# Computed minimum direct gaps of crystals that contain tin

The table lists the minimum direct gaps of 13 crystals that contain tin, which we calculate with WC in FLEUR. The crystal structures stem from an earlier relaxation with PBE. The mean atomic mass does not come from the calculations. It follows from the formula.

```
crystal            structure  minimum direct gap (eV)  mean atomic mass (u)
MgSnO3      cubic perovskite                     1.93                  38.2
Cs2CaSnBr6            P4/mmm                     1.27                  90.4
KLaSn2O6               Fm-3m                     0.98                  51.1
CaSc2SnO6                 R3                     3.46                  34.5
Si7GeSn2                  Cm                     0.45                  50.7
MoSnH2O6                 R-3                     1.90                  31.3
GeSn3O8                 Cmmm                     0.53                  46.4
MgSnO3                   R-3                     2.70                  38.2
LiLaSn2O6              Fm-3m                     1.30                  47.9
Si2GeSnO8               P2/m                     2.07                  31.3
Ge3SnO8                 Cmmm                     0.77                  38.7
SnO2                I4_1/amd                     1.53                  50.2
GeSnO4                 F-43m                     1.75                  42.6
```

CaSc2SnO6 has the largest minimum direct gap in the table (3.46 eV), and Si7GeSn2 has the smallest minimum direct gap (0.45 eV). The table shows a tendency for the mean atomic mass to decrease as the minimum direct gap increases. SnO2 departs from this tendency. Its minimum direct gap is larger than that of Ge3SnO8 (1.53 eV against 0.77 eV), but its mean atomic mass is higher (50.2 u against 38.7 u).